Below are the elastic constant C33, longitudinal speed of sound, estimated Vickers hardness and density of 11 crystals that contain indium, each calculated with PET-MAD-S 1.6 using UPET.

```
crystal,C33 (GPa),longitudinal speed of sound (km/s),estimated Vickers hardness (GPa),density (g/cm³)
Al3GaIn2N6 (P3m1),355,7.55,14,5.256
In4B3P7 (R3m),222,5.64,6,4.353
InSiP (R3m),153,5.44,6,4.055
AlInAs2 (P3m1),131,4.70,5,4.732
AlIn2As3 (I-4m2),87,4.47,5,5.039
AlIn3SbAs3 (P3m1),113,4.13,4,5.228
Al2GaInSb4 (P3m1),101,4.11,4,4.908
In4SbAs2P (P3m1),108,4.03,4,5.411
In5SbAs3P (R3m),101,3.99,4,5.436
In4Sb2AsP (P3m1),101,3.89,4,5.439
AlGaIn2Sb4 (I-42m),65,3.80,4,5.271
```

On the whole, the longitudinal speed of sound follows the elastic constant C33: a higher elastic constant C33 mostly comes with a higher longitudinal speed of sound. I note an exception in In4SbAs2P and AlIn2As3. The elastic constant C33 is 108 GPa for In4SbAs2P and 87 GPa for AlIn2As3, and the longitudinal speed of sound is 4.03 km/s and 4.47 km/s, so the longitudinal speed of sound of In4SbAs2P is lower. For elastic constant C33, the range runs from 65 GPa for AlGaIn2Sb4 up to 355 GPa for Al3GaIn2N6.